**Calculation of transverse speed of sound, longitudinal speed of sound, shear modulus and density for crystals of space group R-3m**

For 12 crystals of space group R-3m, the transverse speed of sound, longitudinal speed of sound, shear modulus and density were calculated with SevenNet-l3i5 using SevenNet, and the values are given below.

| crystal | transverse speed of sound (km/s) | longitudinal speed of sound (km/s) | shear modulus (GPa) | density (g/cm³) |
|---|---|---|---|---|
| FeNi2Pt | 2.461 | 4.822 | 74 | 12.23 |
| Ni3Au | 2.151 | 4.549 | 54 | 11.77 |
| Co6Cu | 2.843 | 5.313 | 72 | 8.94 |
| Al4CoIr2 | 2.225 | 5.137 | 44 | 8.91 |
| Pb2SeS | 1.731 | 3.214 | 23 | 7.63 |
| LaTaSe2O2 | 2.119 | 4.612 | 33 | 7.44 |
| Gd2PSe | 2.390 | 4.148 | 41 | 7.21 |
| NiIrSi4 | 1.461 | 4.821 | 15 | 6.88 |
| ZrGeN2 | 2.110 | 6.120 | 26 | 5.91 |
| Mg2GaIn3O8 | 3.240 | 6.223 | 58 | 5.53 |
| FePdSi4 | 1.805 | 5.499 | 17 | 5.34 |
| Cs4NbGaBr12 | 0.902 | 1.703 | 3 | 3.81 |

The lowest density was calculated for Cs4NbGaBr12 and the highest for FeNi2Pt, with values of 3.81 g/cm³ and 12.23 g/cm³ respectively. Crystals with a higher shear modulus tend to have a higher density as well. One exception is given by Mg2GaIn3O8, whose shear modulus (58 GPa) is higher than that of Pb2SeS (23 GPa) while its density (5.53 g/cm³) is lower than that of Pb2SeS (7.63 g/cm³).